# The change in volume per atom and distance to the site's neighbours of point defects in crystals that contain oxygen

The change in volume per atom and distance to the site's neighbours of 8 point defects in crystals that contain oxygen are shown below. They were computed with UPET at the PET-OMat-S level.

```
crystal	crystal structure	defect	change in volume (%)	mean distance to neighbours (Å)
GaInO3	R32	25% Zn	-2.17	2.1559
Ti3NiO6	R3	8.33% N	0.00	1.9810
Ca3SiO	Imma	8.33% S	2.77	2.5938
Zr3HfO8	I-42m	Y-doped, cell of 24 atoms	2.81	2.2711
YTaO4	P2_1	12.5% F	3.14	2.2628
GeO2	P3_221	11.1% In	3.48	2.0426
BaZr2PbO6	Pmm2	8.33% Cl	4.63	2.5465
BaReO3	cubic perovskite	25% Bi	10.10	2.2567
```

No clear link between the distance to the site's neighbours and the change in volume per atom appears in these data. The change in volume per atom ranges from -2.17 % for GaInO3 with 25% Zn to 10.10 % for BaReO3 with 25% Bi.